Listed: 8 crystals of space group P-43m that contain arsenic, with their minimum direct gap and longitudinal speed of sound from PBEsol calculations in VASP.

| crystal | minimum direct gap (eV) | longitudinal speed of sound (km/s) |
|---|---|---|
| Si3As4 | 0.460 | 5.26 |
| Al4Sb3As | 0.857 | 4.90 |
| B4SbAs3 | 1.061 | 7.12 |
| Ga4As3P | 0.734 | 5.15 |
| AlB3As4 | 0.778 | 6.90 |
| AlIn3As4 | 0.195 | 4.36 |
| In4AsP3 | 0.307 | 4.58 |
| Al4As3P | 1.226 | 6.20 |

Longitudinal speed of sound and minimum direct gap mostly rise together: a higher longitudinal speed of sound usually means a larger minimum direct gap. An exception: the longitudinal speed of sound of Si3As4 is higher than that of Al4Sb3As (5.26 km/s against 4.90 km/s), but its minimum direct gap is smaller (0.460 eV against 0.857 eV). The largest minimum direct gap belongs to Al4As3P, at 1.226 eV. The smallest belongs to AlIn3As4, at 0.195 eV.